Calculated band gap and effective hole mass for crystals of four elements

This table holds the calculated band gap and effective hole mass of 10 crystals of four elements. The calculations were done in VASP 6.6.1 at the SCAN level.

| crystal | band gap (eV) | hole mass (mₑ) |
|---|---|---|
| LaLuAl2O6 (P-3m1) | 3.9 | 2.0 |
| SrTiAl2O6 (P4/mmm) | 0.5 | 0.7 |
| Al6As3P2N (P31m) | 1.3 | 0.3 |
| ZrHfNi2Sn2 (R3m) | 0.5 | 0.5 |
| NbGeAsO6 (P312) | 1.1 | 0.6 |
| BaNbAsO6 (P312) | 2.5 | 1.5 |
| LaScAl2O6 (P-3m1) | 3.9 | 1.7 |
| La2AlBiO6 (P-6m2) | 2.5 | 1.1 |
| LaLuAl2O6 (R32) | 5.4 | 1.0 |
| La3AgSiS7 (P6_3) | 2.3 | 1.3 |

If you take only the 5 crystals that contain lanthanum, the mean band gap is 3.6 eV, compared with 1.2 eV for the rest. In most cases, the crystal with the larger effective hole mass also has the larger band gap. An exception: BaNbAsO6 has an effective hole mass of 1.5 mₑ and LaLuAl2O6 (R32) one of 1.0 mₑ, so the effective hole mass of BaNbAsO6 is larger. Even so, the band gap of BaNbAsO6 (2.5 eV) is smaller than that of LaLuAl2O6 (R32) (5.4 eV). Compare SrTiAl2O6 with Al6As3P2N as well: with 0.7 mₑ against 0.3 mₑ, SrTiAl2O6 has the larger effective hole mass, but with 0.5 eV against 1.3 eV, its band gap is smaller.

Bear in mind that some of these crystals exist only on paper, and calculations like these don't show which ones can be made.